**Maximum atomic spin moment and degree of spin polarisation near the Fermi level of crystals that contain iron**

Below are maximum atomic spin moment and degree of spin polarisation near the Fermi level for 6 crystals that contain iron. The values come from revPBE calculations run in VASP. Structures come from an earlier relaxation with PBEsol. Unlike the other columns, the mean atomic mass needs no calculation. The formula fixes it.

| crystal | max. spin moment of an atom (μB) | mean atomic mass (u) | degree of spin polarisation (%) |
|---|---|---|---|
| KFe2As2 (I4/mmm) | 0.966 | 60.13 | 63.87 |
| FeCo2 (P-3m1) | 2.366 | 57.90 | 57.20 |
| Fe2Ni (CdI2 type) | 2.474 | 56.79 | 58.85 |
| FeCo2Pt (P2/m) | 2.716 | 92.20 | 62.43 |
| Fe2PdPt (Pmmm) | 2.906 | 103.30 | 47.13 |
| Li2FeCoO4 (P2/m) | 3.855 | 24.08 | 1.08 |

Maximum atomic spin moment and degree of spin polarisation near the Fermi level tend to move in opposite directions. A larger maximum atomic spin moment usually comes with a lower degree of spin polarisation near the Fermi level. The tendency does not always hold. For FeCo2Pt, the maximum atomic spin moment is larger than for FeCo2 (2.716 μB against 2.366 μB), and still its degree of spin polarisation near the Fermi level is higher (62.43 % against 57.20 %). 63.87 % for KFe2As2 is the highest degree of spin polarisation near the Fermi level listed. The lowest is 1.08 %, for Li2FeCoO4.